### Densities of states near the Fermi level across crystals that contain tin

This screening covered 6 crystals that contain tin. Their densities of states near the Fermi level were computed with PBEsol+SOC in GPAW and are collected in the table. All calculations start from structures previously relaxed with r2SCAN. Mean atomic masses were not computed in this study but derived from the formulas.

| crystal | mean atomic mass (u) | DOS within 0.2 eV of the Fermi level (states/eV per atom) |
|---|---|---|
| CdSnS2 (P4/mmm) | 73.8 | 0.19 |
| Cu2Sn (P4/nmm) | 81.9 | 0.32 |
| GeSn (I-4m2) | 95.7 | 0.11 |
| Ni2CuSn (F-43m) | 74.9 | 0.56 |
| ZnAg6Sn (Pmm2) | 103.9 | 0.33 |
| Si5Ge2Sn (P3m1) | 50.5 | 0.12 |

No clear relation between mean atomic mass and density of states near the Fermi level shows up in this table. GeSn and Ni2CuSn mark the lower and upper limits of the density of states near the Fermi level, with 0.11 states/eV per atom and 0.56 states/eV per atom respectively.